Calculated effective electron mass and minimum direct gap for crystals that contain indium

Below you'll find the effective electron mass and minimum direct gap of 9 crystals that contain indium. Everything was calculated in SIESTA at the vdW-DF level. All structures had already been relaxed with r2SCAN before these calculations. The mean atomic mass is fixed by the formula alone and isn't an output of the calculations.

```
crystal	structure	electron mass (mₑ)	minimum direct gap (eV)	mean atomic mass (u)
AlInO3	R32	0.3	3.027	38.0
GaInCu2O4	C2/m	0.4	0.884	47.0
ScInO3	R3c	0.4	3.006	41.6
ScInO3	R32	0.4	3.319	41.6
Ga2InAsP2	Cm	0.1	0.990	65.2
Li2GaInO4	C2/m	0.4	3.288	32.8
Sc3AlInN5	Imm2	0.4	1.129	34.7
GaInAg2O4	C2/m	0.3	1.025	58.0
ScInN2	P4/nmm	0.3	0.708	46.9
```

The range of minimum direct gap runs from 0.708 eV for ScInN2 up to 3.319 eV for ScInO3 (R32). Mean atomic mass and minimum direct gap mostly pull in opposite directions in this table. It doesn't hold for ScInO3 (R32) compared with Sc3AlInN5. Its mean atomic mass is higher (41.6 u against 34.7 u), yet its minimum direct gap, at 3.319 eV, is larger than that of Sc3AlInN5, at 1.129 eV. Of the crystals listed, 6 contain oxygen. Their minimum direct gap averages 2.425 eV, against 0.942 eV for the remaining ones.